Computed ionisation energy, minimum direct gap and electron affinity across sheets that contain germanium

Calculations with HSE06@PBE in GPAW gave the ionisation energy, minimum direct gap and electron affinity of 8 sheets that contain germanium, which are listed here. Structural relaxation preceded these calculations and was carried out with r2SCAN.

| crystal | ionisation energy (eV) | minimum direct gap (eV) | electron affinity (eV) |
|---|---|---|---|
| MgGeBr6 | 7.94 | 2.77 | 5.203 |
| GeS | 5.54 | 2.46 | 3.080 |
| HgGeBr6 | 7.62 | 2.49 | 5.128 |
| GeBiSbS4 | 5.91 | 1.18 | 4.850 |
| GeBiSbSe4 | 5.67 | 1.16 | 4.625 |
| ZnGeBr6 | 7.77 | 2.63 | 5.143 |
| GeAsSe | 6.18 | 2.72 | 3.486 |
| CdGeBr6 | 7.78 | 2.63 | 5.156 |

At 2.77 eV, the minimum direct gap of MgGeBr6 is the largest in the set. That of GeBiSbSe4, 1.16 eV, is the smallest. In most cases, a higher ionisation energy goes with a larger minimum direct gap. ZnGeBr6 and GeAsSe run against this tendency: ZnGeBr6 has the higher ionisation energy (7.77 eV against 6.18 eV), yet its minimum direct gap is smaller (2.63 eV against 2.72 eV). Crystals that contain bromine, 4 in number, average a minimum direct gap of 2.63 eV. The rest average 1.88 eV.